## Results for films that contain tellurium: ionisation energy, band gap and electron affinity

Calculations with TPSS in VASP yield the ionisation energy, band gap and electron affinity for 7 films that contain tellurium. These values make up the table. The calculations start from structures relaxed with another method, r2SCAN.

| crystal | crystal structure | film | ionisation energy (eV) | band gap (eV) | electron affinity (eV) |
|---|---|---|---|---|---|
| Cd2TeSe(11-20) | P3m1 | 6.7 Å | 5.628 | 1.881 | 3.747 |
| CdPbTeS(11-20) | R3m | 8.4 Å | 4.896 | 1.339 | 3.557 |
| GeSn2Te2Se(11-20) | P3m1 | 4.3 Å | 4.739 | 1.004 | 3.735 |
| SnPbTeSe(11-20) | R3m | 8.8 Å | 4.520 | 0.945 | 3.575 |
| MgTe(001) | rock salt | 17.9 Å | 4.958 | 0.807 | 4.151 |
| Sn3Te2Se(010) | C2/m | 13.1 Å | 4.459 | 0.600 | 3.859 |
| Sn3TeSe2(100) | Immm | 8.7 Å | 4.348 | 0.506 | 3.842 |

Crystals with a larger band gap tend to have a higher ionisation energy as well. One exception is GeSn2Te2Se(11-20). Its band gap of 1.004 eV exceeds the 0.807 eV of MgTe(001), but its ionisation energy (4.739 eV) is lower than that of MgTe(001) (4.958 eV). The 4 crystals that contain tin have a mean band gap of 0.764 eV. The others average 1.342 eV.